For each of 9 bismuth-doped crystals, the distance to the site's neighbours, change in volume per atom, density of states near the Fermi level and substitution energy were calculated using PBEsol as implemented in the unnamed plane-wave code, and the results are collected in the following table.

```
crystal,crystal structure,defect,mean distance to neighbours (Å),change in volume (%),DOS within 0.4 eV of the Fermi level (states/eV per atom),substitution energy (eV)
RhSn2,I4/mcm,"Bi-doped, cell of 24 atoms",3.25,1.032,0.391,0.6
GeSn2Te4,P-1,"Bi-doped, cell of 35 atoms",3.11,0.828,0.377,0.1
GaIn3GeTe5,Imm2,"Bi-doped, cell of 30 atoms",3.00,0.087,0.386,0.6
InAgSe2,R-3m,"Bi-doped, cell of 52 atoms",2.95,1.119,0.331,1.3
NbSiAs,P4/nmm,"Bi-doped, cell of 24 atoms",2.92,2.615,0.250,1.7
Cu3Sn,P6_3/mmc,"Bi-doped, cell of 24 atoms",2.82,2.114,0.264,0.9
Ni3Cu3Sb2,P-4m2,"Bi-doped, cell of 32 atoms",2.71,1.052,0.536,1.0
Si3GeC2,Cmc2_1,"Bi-doped, cell of 24 atoms",2.69,2.029,0.146,1.7
Ta3Nb5N8,Pm,"Bi-doped, cell of 32 atoms",2.39,2.891,0.235,6.6
```

The change in volume per atom and the density of states near the Fermi level are inversely correlated in this set: a larger change in volume per atom is mostly accompanied by a lower density of states near the Fermi level. Bi-doped NbSiAs and Bi-doped Si3GeC2 provide a counterexample. The change in volume per atom of Bi-doped NbSiAs is larger (2.615 % against 2.029 %), but the density of states near the Fermi level of Bi-doped NbSiAs is higher (0.250 states/eV per atom against 0.146 states/eV per atom). Bi-doped Ni3Cu3Sb2 and Bi-doped GeSn2Te4 also run counter to the trend: although the change in volume per atom of Bi-doped Ni3Cu3Sb2 is larger (1.052 % compared with 0.828 %), its density of states near the Fermi level, at 0.536 states/eV per atom, is higher than that of Bi-doped GeSn2Te4, at 0.377 states/eV per atom.

All defects are neutral, and their energies refer to atoms exchanged with the pure elements.